Listed below are 6 crystals of space group P3_121 with their elastic constant C33 and mean nearest-neighbour distance, calculated in UPET at the PET-OMat-S level. Unlike the other columns, the mean atomic mass comes directly from the formula.

```
crystal	C33 (GPa)	mean atomic mass (u)	mean nearest-neighbour distance (Å)
SiO2	96	20.03	1.6262
Se	60	78.97	2.4026
Te	49	127.60	2.8860
GeO2	96	34.88	1.7658
CoPO4	56	25.65	1.5980
TiO2	103	26.62	1.8231
```

The mean nearest-neighbour distance and the mean atomic mass tend to rise together: where the mean nearest-neighbour distance is larger, the mean atomic mass is mostly higher as well. SiO2 and CoPO4 depart from this tendency. The mean nearest-neighbour distance of SiO2 is larger (1.6262 Å against 1.5980 Å), but its mean atomic mass is lower (20.03 u against 25.65 u). The mean nearest-neighbour distance ranges from 1.5980 Å for CoPO4 to 2.8860 Å for Te.